## Crystals of three elements: calculated shear modulus and transverse speed of sound

Here we gather the calculated shear modulus and transverse speed of sound of 13 crystals of three elements. Every value was obtained with PBEsol using the unnamed plane-wave code.

\begin{tabular}{lrrr}
\hline
crystal & structure & shear modulus (GPa) & transverse speed of sound (km/s) \\
\hline
Ta4NbN5 & P-6m2 & 253.29 & 4.3 \\
Ge2SnN4 & R3m & 125.10 & 4.3 \\
ZrTa3C4 & Pm-3m & 226.92 & 4.3 \\
NbAl5Ni2 & I4/mmm & 92.19 & 4.2 \\
LiCuO2 & R-3m & 70.72 & 3.8 \\
Ce2GdO3 & P-3m1 & 90.81 & 3.1 \\
Si2GeSn & Fmm2 & 32.06 & 2.8 \\
Cr2Pd3Pt5 & Pm & 88.38 & 2.3 \\
Cd3SeS2 & P-3m1 & 35.13 & 2.3 \\
ZnCuO2 & P-4m2 & 28.78 & 2.2 \\
Zr4AgAu & P4/mmm & 43.45 & 2.2 \\
AgSbS & Pnma & 12.92 & 1.5 \\
InCu2Au & P3m1 & 24.86 & 1.5 \\
\hline
\end{tabular}

The table suggests that the transverse speed of sound follows the shear modulus in the same direction, so that a higher shear modulus generally goes along with a higher transverse speed of sound. Zr4AgAu and Si2GeSn run against this tendency. Zr4AgAu has the higher shear modulus (43.45 GPa against 32.06 GPa), while its transverse speed of sound of 2.2 km/s is lower than the 2.8 km/s of Si2GeSn.